Listed in the table are the shear modulus and density of states near the Fermi level of 11 crystals of three elements, computed with PBEsol using the GPAW 26.7.0 code.

```
crystal            shear modulus (GPa)  DOS within 0.2 eV of the Fermi level (states/eV per atom)
LiLaAg2 (P4/mmm)                 18.04                                                       0.64
NaCaO2 (P4/mmm)                  34.52                                                       1.60
TiVN2 (P4/mmm)                  186.47                                                       0.63
TaCo2Cu (P4/mmm)                118.01                                                       0.17
Li2InAg (F-43m)                  21.93                                                       0.32
LiIn2Ir (Heusler)                43.85                                                       0.36
TiTaC (R3m)                      45.74                                                       0.67
Ga4Sb3As (P-43m)                 32.42                                                       0.02
Li2GaAu (F-43m)                  31.54                                                       0.29
Al3CuAg (P3m1)                   29.09                                                       0.29
Ti2CO (R-3m)                    147.37                                                       0.41
```

There is no obvious tendency connecting shear modulus and density of states near the Fermi level in this table, so one cannot be used to guess the other. TiVN2 stands out with the highest shear modulus in the table (186.47 GPa), while the lowest shear modulus belongs to LiLaAg2 (18.04 GPa).